The following table gives work function and mean nearest-neighbour distance for 18 films that contain zinc. The values were obtained with PBE, as implemented in SIESTA 5.4.2.

| crystal | crystal structure | film | work function (eV) | mean nearest-neighbour distance (Å) |
|---|---|---|---|---|
| Zn3AlPt2(001) | – | 7 Å, Al at the surface | 4.219 | 2.515 |
| Sc2ZnPt(110) | – | 9 Å, Sc at the surface | 3.122 | 2.756 |
| Zn2Au3(001) | – | 7 Å, Zn at the surface | 3.558 | 2.690 |
| ZnPt(001) | – | 7 Å, Pt at the surface | 4.709 | 2.575 |
| ZnAl2(10-10) | CdI2 type | 12.1 Å | 4.038 | 2.727 |
| ZnCuSe2(11-20) | R3m | 7.9 Å | 5.722 | 2.404 |
| La2ZnAu(110) | P4/mmm | 5.4 Å | 1.905 | 3.063 |
| ZnAg2Au3(11-20) | – | 9 Å, Zn at the surface | 3.999 | 2.789 |
| Zn3Cd2Ag(11-20) | – | 9 Å, Ag at the surface | 3.674 | 2.688 |
| Zn3Ge(100) | I4/mmm | 8.1 Å | 3.807 | 2.588 |
| ScTaZnPt(110) | – | 9 Å, Ta at the surface | 4.021 | 2.673 |
| ZnCd(11-20) | – | 9 Å, Cd at the surface | 3.506 | 2.720 |
| LuScZnPt(110) | – | 9 Å, Lu at the surface | 2.923 | 2.791 |
| MgScZnPt(110) | – | 9 Å, Mg at the surface | 3.471 | 2.742 |
| Zn2Hg3(101) | – | 12 Å, Zn at the surface | 3.298 | 2.934 |
| Mg2Zn(001) | C2/c | 12.5 Å | 3.381 | 2.924 |
| Zn3CdPt2(001) | – | 7 Å, Cd at the surface | 3.796 | 2.564 |
| Zn2NiCu(110) | P4/mmm | 7.7 Å | 3.931 | 2.487 |

The largest work function belongs to ZnCuSe2(11-20) (5.722 eV). The smallest belongs to La2ZnAu(110) (1.905 eV). As a tendency, the work function is smaller for the crystals with a larger mean nearest-neighbour distance.

The tendency fails for ZnAl2(10-10) and Zn3CdPt2(001). Although ZnAl2(10-10) has the larger mean nearest-neighbour distance, 2.727 Å against 2.564 Å, its work function of 4.038 eV is larger than the 3.796 eV of Zn3CdPt2(001). The mean work function is 3.154 eV for the 3 crystals that contain gold and 3.841 eV for all others.